**Results for films with (100) faces (work function and surface energy)**

The table lists 11 films with (100) faces with their work function and surface energy. Every value comes from my PBEsol calculations in Quantum ESPRESSO.

```json
[
  {"crystal": "BaIn4(100)", "crystal structure": "I4/mmm", "film": "9.9 Å", "work function (eV)": 3.769, "surface energy (J/m²)": 0.58},
  {"crystal": "Ba2CuO3(100)", "crystal structure": "Immm", "film": "7.6 Å", "work function (eV)": 1.942, "surface energy (J/m²)": 0.98},
  {"crystal": "Ba2Ni5Ge4(100)", "crystal structure": "C2/m", "film": "16.2 Å", "work function (eV)": 3.019, "surface energy (J/m²)": 1.08},
  {"crystal": "LaScGe(100)", "crystal structure": "I4/mmm", "film": "6.5 Å", "work function (eV)": 3.263, "surface energy (J/m²)": 1.27},
  {"crystal": "La3Ni2B2N3(100)", "crystal structure": "I4/mmm", "film": "3.7 Å", "work function (eV)": 2.610, "surface energy (J/m²)": 1.42},
  {"crystal": "Co2SiGe(100)", "crystal structure": "P2_1", "film": "9.0 Å", "work function (eV)": 4.595, "surface energy (J/m²)": 1.75},
  {"crystal": "MgZnO2(100)", "crystal structure": "Pmmn", "film": "4.5 Å", "work function (eV)": 4.413, "surface energy (J/m²)": 2.07},
  {"crystal": "NbPd3(100)", "crystal structure": "I4/mmm", "film": "5.8 Å", "work function (eV)": 4.668, "surface energy (J/m²)": 2.47},
  {"crystal": "Sc2InN3(100)", "crystal structure": "P2_1/m", "film": "11.1 Å", "work function (eV)": 5.226, "surface energy (J/m²)": 2.50},
  {"crystal": "MgAlB4(100)", "crystal structure": "Immm", "film": "9.1 Å", "work function (eV)": 4.675, "surface energy (J/m²)": 2.74},
  {"crystal": "TaNbC2(100)", "crystal structure": "C2/m", "film": "6.3 Å", "work function (eV)": 4.158, "surface energy (J/m²)": 3.54}
]
```

Sc2InN3(100) comes out on top in work function at 5.226 eV, while Ba2CuO3(100) sits at the bottom with 1.942 eV. Where the work function is larger, the surface energy is mostly higher as well. Compare BaIn4(100) with La3Ni2B2N3(100). The work function of BaIn4(100) is 3.769 eV, that of La3Ni2B2N3(100) 2.610 eV, but the surface energy of BaIn4(100), 0.58 J/m², is lower than that of La3Ni2B2N3(100), 1.42 J/m². I averaged the work function separately: 2.910 eV for the 3 crystals that contain barium, and 4.201 eV for the rest.